## Crystals that contain nitrogen and their calculated minimum optical phonon frequency, bulk modulus and volume per atom

Using PET-OMAD-S in UPET, we obtain the minimum optical phonon frequency, bulk modulus and volume per atom of 9 crystals that contain nitrogen. The table below lists the results.

| crystal | structure | min. optical phonon at Γ (cm⁻¹) | bulk modulus (GPa) | volume per atom (Å³) |
|---|---|---|---|---|
| AlIn3Sb2N2 | Pmm2 | 26.1 | 65 | 21.93 |
| ScGaInN3 | Cm | 88.7 | 147 | 13.62 |
| Zr2Hf3C2N3 | Cm | 121.3 | 237 | 11.90 |
| LaSc6AlN8 | C2/m | −240.2 | 184 | 11.74 |
| ZrHfN2 | P4/mmm | 172.0 | 255 | 11.57 |
| Zr2VCN2 | P3m1 | 144.3 | 249 | 10.86 |
| TaNbCN | R-3m | 91.7 | 293 | 10.80 |
| Nb3Al3N8 | R-3m | 76.0 | 216 | 10.78 |
| Sc2BN3 | C2/m | −463.1 | 134 | 10.14 |

On the whole, the minimum optical phonon frequency rises with the bulk modulus, with some exceptions. The tendency does not hold for TaNbCN and Zr2VCN2. With 293 GPa against 249 GPa, TaNbCN has the higher bulk modulus, yet its minimum optical phonon frequency is lower: 91.7 cm⁻¹ against 144.3 cm⁻¹. Averaged over the 3 crystals that contain carbon, the bulk modulus is 260 GPa, compared with 167 GPa for the rest. The bulk modulus is highest for TaNbCN, at 293 GPa, and lowest for AlIn3Sb2N2, at 65 GPa.

In the table, a negative frequency denotes an imaginary frequency, and an imaginary frequency shows that the structure is not stable in this form. The calculations do not establish that all of these crystals can be made. Several of them exist only in theory.